Density of states near the Fermi level, surface energy and maximum atomic spin moment: results for films with (100) faces

For 10 films with (100) faces, we calculated density of states near the Fermi level, surface energy and maximum atomic spin moment with PBEsol in GPAW. The results are in the table.

```json
[
  {"crystal": "MgCuO2(100)", "crystal structure": "Pmn2_1", "film": "5.0 Å", "DOS within 0.2 eV of the Fermi level (states/eV per atom)": 0.455, "surface energy (J/m²)": 1.092, "max. spin moment of an atom (μB)": 0.613},
  {"crystal": "VO2(100)", "crystal structure": "P4_2/mnm", "film": "4.5 Å", "DOS within 0.2 eV of the Fermi level (states/eV per atom)": 0.388, "surface energy (J/m²)": 0.837, "max. spin moment of an atom (μB)": 0.998},
  {"crystal": "CoCu(100)", "crystal structure": "P4/nmm", "film": "7.1 Å", "DOS within 0.2 eV of the Fermi level (states/eV per atom)": 0.860, "surface energy (J/m²)": 2.308, "max. spin moment of an atom (μB)": 1.763},
  {"crystal": "CoPd(100)", "crystal structure": "Pmmn", "film": "6.6 Å", "DOS within 0.2 eV of the Fermi level (states/eV per atom)": 1.099, "surface energy (J/m²)": 2.150, "max. spin moment of an atom (μB)": 2.047},
  {"crystal": "Mn2AlB2(100)", "crystal structure": "Cmmm", "film": "8.6 Å", "DOS within 0.2 eV of the Fermi level (states/eV per atom)": 0.645, "surface energy (J/m²)": 3.554, "max. spin moment of an atom (μB)": 2.445},
  {"crystal": "VMnO4(100)", "crystal structure": "Cmmm", "film": "9.4 Å", "DOS within 0.2 eV of the Fermi level (states/eV per atom)": 0.329, "surface energy (J/m²)": 0.860, "max. spin moment of an atom (μB)": 2.712},
  {"crystal": "Cr2SbAs(100)", "crystal structure": "Pmn2_1", "film": "7.3 Å", "DOS within 0.2 eV of the Fermi level (states/eV per atom)": 0.730, "surface energy (J/m²)": 1.327, "max. spin moment of an atom (μB)": 2.863},
  {"crystal": "Fe3Co2Ni(100)", "crystal structure": "Cmmm", "film": "3.8 Å", "DOS within 0.2 eV of the Fermi level (states/eV per atom)": 0.894, "surface energy (J/m²)": 2.557, "max. spin moment of an atom (μB)": 2.878},
  {"crystal": "NaMnSb(100)", "crystal structure": "P4/nmm", "film": "10.8 Å", "DOS within 0.2 eV of the Fermi level (states/eV per atom)": 0.683, "surface energy (J/m²)": 0.641, "max. spin moment of an atom (μB)": 3.423},
  {"crystal": "Mn2Au5(100)", "crystal structure": "C2/m", "film": "4.5 Å", "DOS within 0.2 eV of the Fermi level (states/eV per atom)": 0.459, "surface energy (J/m²)": 1.489, "max. spin moment of an atom (μB)": 3.999}
]
```

In maximum atomic spin moment, MgCuO2(100) sits at the bottom with 0.613 μB. Mn2Au5(100) sits at the top with 3.999 μB. The density of states near the Fermi level and the maximum atomic spin moment show no clear relation in this table.